## Density, formation energy and mean nearest-neighbour distance of crystals that contain selenium

I calculated the density, formation energy and mean nearest-neighbour distance of 8 crystals that contain selenium with LDA, using CP2K, and the values are collected in the table below. The mean atomic mass I list is simply worked out from the formula of each crystal. Keep in mind that a calculation like this does not show whether each crystal can be made, and a few exist only on paper.

```
crystal,structure,density (g/cm³),mean atomic mass (u),formation energy (eV/atom),mean nearest-neighbour distance (Å)
Bi4Te3Se3,C2/m,7.867,145.6,-0.2375,2.9394
Cd6Te3Se2S,C2/m,7.243,103.9,-0.3532,2.8099
Zn4SnTe4Se,R3m,6.541,97.0,-0.2065,2.6573
Zn2Sn2TeSe3,P4/mmm,6.627,91.6,-0.2731,2.8192
Zn3CdSe8,R-3,6.277,78.4,-0.3319,2.4622
Y3InSe3S3,R3m,4.848,71.5,-1.6673,2.6753
ScSe,rock salt,5.396,62.0,-1.7795,2.6717
Cu3AsSe2S2,Cmm2,5.303,61.0,-0.2300,2.2718
```

I get the largest mean nearest-neighbour distance for Bi4Te3Se3 (2.9394 Å) and the smallest mean nearest-neighbour distance for Cu3AsSe2S2 (2.2718 Å). As far as I can see, mean atomic mass and mean nearest-neighbour distance tend to rise together here. One case that goes against this is Zn4SnTe4Se and Y3InSe3S3: Zn4SnTe4Se has the higher mean atomic mass of the two (97.0 u against 71.5 u), yet its mean nearest-neighbour distance of 2.6573 Å is smaller than the 2.6753 Å of Y3InSe3S3.